Below you find the density and volume per atom for 8 crystals of three elements. The numbers are calculated values. We used LDA in SIESTA. No calculation is behind the mean atomic mass. You can read it off the formula.

| crystal | density (g/cm³) | volume per atom (Å³) | mean atomic mass (u) |
|---|---|---|---|
| ScAlN2 (P-4m2) | 3.46 | 12.002 | 25.0 |
| TiNb2Si6 (C222) | 5.31 | 13.975 | 44.7 |
| ZrPI (P3m1) | 5.37 | 25.683 | 83.0 |
| In2AsN (P-4m2) | 6.32 | 20.933 | 79.6 |
| In3Sb2N (Immm) | 7.45 | 22.358 | 100.3 |
| ZrWSe4 (Pmn2_1) | 7.64 | 21.419 | 98.5 |
| TaAlTe4 (P-6m2) | 7.68 | 25.884 | 119.7 |
| Bi4Te3Se3 (P2/m) | 7.88 | 30.663 | 145.6 |

Compare the mean atomic mass with the volume per atom. On the whole, a higher mean atomic mass comes with a larger volume per atom. The tendency does not always hold. For In3Sb2N the mean atomic mass is 100.3 u, for ZrPI it is 83.0 u. The volume per atom of In3Sb2N is 22.358 Å³, which is smaller than the 25.683 Å³ of ZrPI. The volume per atom spans a range from 12.002 Å³ for ScAlN2 to 30.663 Å³ for Bi4Te3Se3.